# Elastic constant C33 and volume per atom for a set of elemental crystals

This table gives calculated elastic constant C33 and volume per atom for 8 elemental crystals. The method is GFN1-xTB, and the calculations were done in tblite.

```
crystal,structure,C33 (GPa),volume per atom (Å³)
C,I4/mmm,1238.94,5.86
Rh,hcp,239.27,14.38
Ti,hcp,227.64,18.30
Pd,hcp,195.70,15.87
Ru,hcp,462.94,14.05
Ag,hcp,160.44,18.91
Ge,P4_32_12,77.99,22.37
Pd,P6_3/mmc,177.10,15.88
```

At one end of the elastic constant C33 column stands C with 1238.94 GPa. At the other end stands Ge with 77.99 GPa. As a rule here, the elastic constant C33 is lower in crystals whose volume per atom is larger. Not every crystal fits. Ti has the larger volume per atom (18.30 Å³, against 15.87 Å³ for Pd (hcp)) but the higher elastic constant C33 (227.64 GPa, against 195.70 GPa).